The table below lists the Young's modulus and effective electron mass of 7 crystals that contain sulfur, all of which were calculated with HISS in the unnamed plane-wave code. This type of calculation does not reveal whether each of these crystals can be made, and some of them have only been proposed on paper.

| crystal | Young's modulus (GPa) | electron mass (mₑ) |
|---|---|---|
| MgS (wurtzite) | 58.02 | 0.277 |
| Li2Al2SeS3 (C2) | 62.53 | 0.402 |
| Ga2CuAgTe2S2 (C2) | 66.36 | 0.176 |
| ZnS (wurtzite) | 97.05 | 0.212 |
| MgZnS2 (P3m1) | 72.13 | 0.233 |
| Ga2CuAgTe2SeS (P1) | 64.74 | 0.153 |
| Al2Cu2SeS3 (C2) | 95.16 | 0.319 |

Comparing the Young's modulus with the effective electron mass, no clear relation between the two can be seen for these crystals.